The band gap, work function and surface energy of films with (11-20) faces

For 13 films with (11-20) faces, the table gives the band gap, work function and surface energy as calculated with PBE in GPAW 26.7.0.

```json
[
  {"crystal": "Ba2N(11-20)", "crystal structure": "R-3m", "film": "8.1 Å", "band gap (eV)": 0.000, "work function (eV)": 1.92, "surface energy (J/m²)": 0.205},
  {"crystal": "CoTe(11-20)", "crystal structure": "NiAs type", "film": "3.9 Å", "band gap (eV)": 0.000, "work function (eV)": 4.30, "surface energy (J/m²)": 0.221},
  {"crystal": "Ba2ScAsC(11-20)", "crystal structure": "P-6m2", "film": "6.3 Å", "band gap (eV)": 0.000, "work function (eV)": 2.78, "surface energy (J/m²)": 0.291},
  {"crystal": "HfGaAu(11-20)", "crystal structure": "P-6m2", "film": "4.5 Å", "band gap (eV)": 0.000, "work function (eV)": 4.59, "surface energy (J/m²)": 1.316},
  {"crystal": "CoSi2(11-20)", "crystal structure": "CdI2 type", "film": "4.2 Å", "band gap (eV)": 0.000, "work function (eV)": 4.63, "surface energy (J/m²)": 1.393},
  {"crystal": "TiS(11-20)", "crystal structure": "WC type", "film": "9.8 Å", "band gap (eV)": 0.000, "work function (eV)": 3.63, "surface energy (J/m²)": 1.652},
  {"crystal": "PdPt(11-20)", "crystal structure": "R-3m", "film": "7.0 Å", "band gap (eV)": 0.000, "work function (eV)": 4.85, "surface energy (J/m²)": 1.729},
  {"crystal": "Ti(11-20)", "crystal structure": "hcp", "film": "10.3 Å", "band gap (eV)": 0.000, "work function (eV)": 3.20, "surface energy (J/m²)": 1.896},
  {"crystal": "NiCu(11-20)", "crystal structure": "R-3m", "film": "5.0 Å", "band gap (eV)": 0.000, "work function (eV)": 4.44, "surface energy (J/m²)": 1.987},
  {"crystal": "FeNi(11-20)", "crystal structure": "WC type", "film": "5.0 Å", "band gap (eV)": 0.000, "work function (eV)": 4.27, "surface energy (J/m²)": 2.203},
  {"crystal": "TaMoN2(11-20)", "crystal structure": "P6_3/mmc", "film": "5.8 Å", "band gap (eV)": 0.000, "work function (eV)": 3.87, "surface energy (J/m²)": 2.421},
  {"crystal": "NbMoN2(11-20)", "crystal structure": "P6_3/mmc", "film": "7.3 Å", "band gap (eV)": 0.000, "work function (eV)": 3.81, "surface energy (J/m²)": 2.571},
  {"crystal": "Mo2C(11-20)", "crystal structure": "P-3m1", "film": "4.6 Å", "band gap (eV)": 0.000, "work function (eV)": 3.97, "surface energy (J/m²)": 2.991}
]
```

No clear relation between surface energy and work function emerges from the table. No crystal in the table exceeds the surface energy of Mo2C(11-20) (2.991 J/m²), and none falls below that of Ba2N(11-20) (0.205 J/m²). For the 3 crystals that contain molybdenum, the surface energy averages 2.661 J/m². The remaining crystals average 1.289 J/m².